The table below collects the lattice parameter a, density and formation energy of 11 crystals of space group Fd-3m that contain carbon, all of them calculated with PET-OMat-S in UPET.

| crystal | a (Å) | density (g/cm³) | formation energy (eV/atom) |
|---|---|---|---|
| V2C | 8.124 | 5.6 | -0.44 |
| Si2C | 8.155 | 3.3 | 0.68 |
| Ti2C | 8.638 | 4.4 | -0.67 |
| NbVC2 | 8.689 | 6.8 | -0.45 |
| Ta2C | 8.771 | 14.7 | -0.52 |
| TiTaC2 | 8.827 | 9.8 | -0.82 |
| Nb2C | 8.844 | 7.6 | -0.43 |
| TiNbC2 | 8.848 | 6.3 | -0.73 |
| Nb2CN | 8.983 | 7.8 | -0.78 |
| Hf2CN | 9.187 | 13.1 | -1.47 |
| ZrHfC2 | 9.355 | 9.5 | -0.96 |

A tendency can be seen between the two properties, in that a larger lattice parameter a usually comes with a lower formation energy. A departure from this tendency is seen for Nb2C and Ti2C. Of the two, Nb2C has the larger lattice parameter a, 8.844 Å compared with 8.638 Å, whereas its formation energy, -0.43 eV/atom, is higher than the -0.67 eV/atom of Ti2C. The series V2C 8.124 Å, Nb2C 8.844 Å, Ta2C 8.771 Å differs only in one element, taken from successively lower rows of the same group, yet the lattice parameter a follows no steady course.